Calculated density and mean nearest-neighbour distance for a set of crystals that contain arsenic

For 10 crystals that contain arsenic, the density and mean nearest-neighbour distance were computed with PBE in the unnamed code. The table shows them. For completeness: the mean atomic mass is derived from the formula alone.

| crystal | structure | density (g/cm³) | mean atomic mass (u) | mean nearest-neighbour distance (Å) |
|---|---|---|---|---|
| AlGa2In3As6 | Cm | 5.01 | 80.0 | 2.53 |
| Ga3InSb3As | Amm2 | 5.27 | 95.5 | 2.65 |
| Al2Ga2AsPN2 | P2 | 4.24 | 40.9 | 2.10 |
| Ga4In4As7P | Pm | 5.14 | 80.8 | 2.53 |
| OsAs2 | Pnnm | 10.82 | 113.4 | 2.47 |
| Cd2Sn2AsP3 | Pc | 4.83 | 78.8 | 2.55 |
| In8AsN7 | Cm | 6.50 | 68.2 | 2.21 |
| Mg6BiSbAs2 | Fmm2 | 3.79 | 62.6 | 2.76 |
| CuAsH2O4 | Pna2_1 | 3.27 | 25.6 | 1.38 |
| Sn6As3P | R-3m | 5.20 | 96.8 | 2.88 |

- The density is highest for OsAs2 (10.82 g/cm³) and lowest for CuAsH2O4 (3.27 g/cm³).
- There is a tendency for the density to be higher in crystals whose mean atomic mass is higher.
- Compare Ga4In4As7P with In8AsN7: mean atomic mass 80.8 u against 68.2 u, density 5.14 g/cm³ against 6.50 g/cm³. The mean atomic mass of Ga4In4As7P is higher, and still its density is lower.
- Although its atoms are heavier, Ga4In4As7P is less dense than In8AsN7, because its volume per atom is larger: 26.14 Å³ against 17.42 Å³. Density is mean atomic mass over volume per atom, so the extra room outweighs the extra mass.

Whether each of these crystals can actually be made is not something these calculations show. Some are known only on paper.